**Computed band gap, volume per atom, density and formation energy for crystals of space group Pm that contain arsenic**

Using VASP at the PBEsol level, I obtained the band gap, volume per atom, density and formation energy for 9 crystals of space group Pm that contain arsenic, as tabulated below.

```
crystal        band gap (eV)  volume per atom (Å³)  density (g/cm³)  formation energy (eV/atom)
Al4Ga3InAs2P6          1.130                21.509              3.7                      -0.426
Al6As5P                1.230                22.487              3.5                      -0.454
Al6Sb2As3P             0.635                24.491              3.7                      -0.306
Al3Ga5Sb6As2           0.000                27.284              5.0                      -0.143
AlGa2InSb3As           0.000                28.619              5.2                      -0.103
Al5Ga2InAs6N2          0.000                19.558              4.6                      -0.397
Al6Sb4AsP              0.500                26.570              3.9                      -0.198
Al3InSbAsP2            0.635                24.318              3.9                      -0.298
Sc2AlGa4InAs8          0.475                24.779              4.6                      -0.375
```

Across the table, the band gap and the density broadly move in opposite directions. Averaged over the 5 crystals that contain phosphorus, the band gap is 0.826 eV. The remaining crystals average 0.119 eV.